I used the unnamed code with PBEsol to calculate the formation energy and bulk modulus of the 9 crystals that contain nitrogen in this table.

```
crystal       structure  formation energy (eV/atom)  bulk modulus (GPa)
SrCu2N2            P2/m                      0.1500               92.39
YAl6GaIn4N12         P1                     -0.8365              163.85
HfIn3N4           Pm-3m                     -0.1931              182.03
GaIn2B5N8            Pm                     -0.4379              196.25
ZrTiN            Pmn2_1                     -1.3683              197.63
Zr2SiN3           P-3m1                     -1.2217              243.26
Zr4C3N            Pm-3m                     -1.2252              245.90
Ti4CN3            Pm-3m                     -1.7044              294.55
HfMoN2             Pnnm                     -1.0704              310.77
```

Of all entries, SrCu2N2 comes out with the highest formation energy (0.1500 eV/atom). The lowest formation energy is that of Ti4CN3, at -1.7044 eV/atom. Sorting by bulk modulus roughly reverses the order by formation energy, since higher bulk moduli tend to come with lower formation energies. An exception is HfMoN2: its bulk modulus is higher than that of ZrTiN (310.77 GPa against 197.63 GPa), yet its formation energy is higher (-1.0704 eV/atom against -1.3683 eV/atom). Among the entries, 3 crystals contain zirconium. Their mean formation energy is -1.2717 eV/atom, while the others average -0.6821 eV/atom.